## Calculated Debye temperature and elastic constant C44 for crystals of space group Fm-3m

We calculated the Debye temperature and elastic constant C44 of 7 crystals of space group Fm-3m with PET-MAD-S 1.6 in UPET, and the table collects the results. Only the mean atomic mass is taken from the formula. The other values are calculated.

| crystal | elastic Debye temperature (K) | mean atomic mass (u) | C44 (GPa) |
|---|---|---|---|
| AlIr7 | 386 | 171.57 | 201.19 |
| Cs2HfI6 | 98 | 133.97 | 6.95 |
| Ba2MgWSe6 | 228 | 95.66 | 22.67 |
| Ba2LaTaO6 | 357 | 69.05 | 32.26 |
| Rb2PtCl6 | 155 | 64.30 | 10.04 |
| In2SnF6 | 165 | 51.37 | 7.62 |
| CaSiF6 | 454 | 22.77 | 10.74 |

- Comparing any two crystals, the one with the higher Debye temperature usually has the higher elastic constant C44 too.
- CaSiF6 and Ba2LaTaO6 go against this tendency: CaSiF6 has the higher Debye temperature (454 K against 357 K), yet its elastic constant C44, 10.74 GPa, is lower than that of Ba2LaTaO6, 32.26 GPa.
- Among these crystals, Cs2HfI6 has the lowest Debye temperature, 98 K, while that of CaSiF6 is highest, 454 K.